Listed below are the maximum shift of a host atom and outward shift of the neighbours of 11 point defects in crystals that contain arsenic. All values were obtained from PBE calculations in Quantum ESPRESSO.

```
crystal     crystal structure                                                       defect  max. shift of a host atom (Å)  mean outward shift of neighbours (Å)
Ga2In2AsP3                R3m          In vacancy (next to 1 As and 3 P), cell of 31 atoms                           0.38                                 -0.28
In3As2P                  P3m1          In vacancy (next to 3 As and 1 P), cell of 23 atoms                           0.27                                 -0.25
AlGaIn2As4              P-42m                          Al-on-In antisite, cell of 32 atoms                           0.14                                 -0.14
In4As3P                 P-43m                          As-on-In antisite, cell of 32 atoms                           0.05                                 -0.03
BAs               zinc blende                                  B vacancy, cell of 31 atoms                           0.01                                 -0.01
AlGa2As2P                P3m1  Ga-on-As antisite (next to 3 Al and 1 Ga), cell of 24 atoms                           0.06                                  0.04
Ga2AsP                    R3m                           As-on-P antisite, cell of 28 atoms                           0.07                                  0.07
In2AsP                  P-4m2                          In-on-As antisite, cell of 32 atoms                           0.14                                  0.11
AlAs              zinc blende                          As-on-Al antisite, cell of 32 atoms                           0.14                                  0.14
AlInAsP                    Pm            In-on-As antisite (site 2 of 3), cell of 24 atoms                           0.23                                  0.15
Ga4As3N                 P-43m                          As-on-Ga antisite, cell of 32 atoms                           0.50                                  0.50
```

Within this table, the maximum shift of a host atom cannot be inferred from the outward shift of the neighbours. The two show no clear trend. The As-on-Ga antisite in Ga4As3N has the largest outward shift of the neighbours of all entries, 0.50 Å, while the In vacancy in Ga2In2AsP3 has the smallest outward shift of the neighbours, -0.28 Å.